**Films that contain nickel: work function and density of states near the Fermi level**

The following 8 films that contain nickel are listed with their work function and density of states near the Fermi level, as calculated with r2SCAN in the program VASP. Before these calculations, the structures were relaxed with a different method, PBEsol.

| crystal | crystal structure | film | work function (eV) | DOS within 0.2 eV of the Fermi level (states/eV per atom) |
|---|---|---|---|---|
| CoNiSi2(110) | Pmc2_1 | 8.2 Å | 4.524 | 0.387 |
| NiCu6(001) | C2/m | 15.0 Å | 4.522 | 0.397 |
| Al4Ni3Pt(100) | Cmmm | 8.7 Å | 4.300 | 0.497 |
| Al6Ni(11-20) | R-3m | 7.0 Å | 4.201 | 0.406 |
| ZnGaNi2(110) | – | 8 Å, Ga at the surface | 4.808 | 0.507 |
| NiS2(110) | Pa-3 | 7.8 Å | 5.213 | 0.672 |
| Ni2P(10-10) | P-62m | 5.0 Å | 4.923 | 0.509 |
| Ni3Mo(100) | Pmmn | 6.3 Å | 5.019 | 0.950 |

The highest density of states near the Fermi level in the table belongs to Ni3Mo(100) (0.950 states/eV per atom), the lowest to CoNiSi2(110) (0.387 states/eV per atom). On the whole, the density of states near the Fermi level and the work function rise together: where the density of states near the Fermi level is higher, the work function is mostly larger too. The trend does not hold everywhere. Compared with CoNiSi2(110), Al4Ni3Pt(100) has a higher density of states near the Fermi level (0.497 states/eV per atom against 0.387 states/eV per atom), but its work function is smaller (4.300 eV against 4.524 eV).